Below are change in volume per atom and maximum gap near the Fermi level for 8 point defects in crystals that contain antimony. All numbers come from our own PBE calculations in VASP 6.6.1.

| crystal | crystal structure | defect | change in volume (%) | max. gap near the Fermi level (eV) |
|---|---|---|---|---|
| Al3SbAs2 | Imm2 | Zn-doped, cell of 30 atoms | -0.248 | 1.085 |
| Zr2Co2BiSb | R3m | Se-doped, cell of 24 atoms | -1.888 | 0.986 |
| Al4SbAsP2 | P-42m | Se-doped, cell of 32 atoms | 0.695 | 0.502 |
| Al3Ga2SbAs4 | R3m | Zn-doped, cell of 30 atoms | -0.408 | 0.372 |
| InAlSb2 | P-4m2 | Ge-doped, cell of 32 atoms | -1.381 | 0.272 |
| Al7Sb3As4 | R3m | Se-doped, cell of 42 atoms | -0.747 | 0.262 |
| Al5SbAs3P | R3m | Se-doped, cell of 40 atoms | 0.210 | 0.229 |
| GaAlSb2 | R3m | Se-doped, cell of 28 atoms | -0.118 | 0.215 |

The maximum gap near the Fermi level and the change in volume per atom vary here without any clear connection. Averaged over the 5 crystals that contain arsenic, the change in volume per atom is -0.100 %, against -1.129 % for the rest. For the change in volume per atom, Se-doped Al4SbAsP2 leads the table with 0.695 %, and Se-doped Zr2Co2BiSb comes last with -1.888 %.